## The mean nearest-neighbour distance and density of crystals that contain hafnium

For 8 crystals that contain hafnium, the mean nearest-neighbour distance and density were calculated with PBEsol using GPAW, and the results are collected in the following table. Unlike the other columns, the mean atomic mass is not calculated but is fixed by the chemical formula.

```json
[
  {"crystal": "BaCaHf2O6", "structure": "Pmm2", "mean nearest-neighbour distance (Å)": 2.1533, "mean atomic mass (u)": 63, "density (g/cm³)": 7.41},
  {"crystal": "SrHfMo2P6", "structure": "Pma2", "mean nearest-neighbour distance (Å)": 2.4771, "mean atomic mass (u)": 64, "density (g/cm³)": 6.19},
  {"crystal": "HfTa2SiC4", "structure": "P3m1", "mean nearest-neighbour distance (Å)": 2.0081, "mean atomic mass (u)": 77, "density (g/cm³)": 9.55},
  {"crystal": "HfSnSe2S2", "structure": "P1", "mean nearest-neighbour distance (Å)": 2.5936, "mean atomic mass (u)": 87, "density (g/cm³)": 6.71},
  {"crystal": "Hf3Ti2Si3", "structure": "P6_3/mcm", "mean nearest-neighbour distance (Å)": 2.6618, "mean atomic mass (u)": 89, "density (g/cm³)": 8.91},
  {"crystal": "HfO", "structure": "rock salt", "mean nearest-neighbour distance (Å)": 2.2650, "mean atomic mass (u)": 97, "density (g/cm³)": 13.90},
  {"crystal": "HfAl", "structure": "Cmcm", "mean nearest-neighbour distance (Å)": 2.7401, "mean atomic mass (u)": 103, "density (g/cm³)": 9.19},
  {"crystal": "YHf3", "structure": "Imm2", "mean nearest-neighbour distance (Å)": 3.1378, "mean atomic mass (u)": 156, "density (g/cm³)": 11.11}
]
```

- The mean nearest-neighbour distance and the mean atomic mass tend to rise together: most crystals with a larger mean nearest-neighbour distance also have a higher mean atomic mass.
- Not every pair follows this rule. With 2.5936 Å against 2.2650 Å, HfSnSe2S2 has a larger mean nearest-neighbour distance than HfO, but its mean atomic mass is lower: 87 u compared with 97 u.
- The values of mean nearest-neighbour distance span the interval between HfTa2SiC4, at 2.0081 Å, and YHf3, at 3.1378 Å.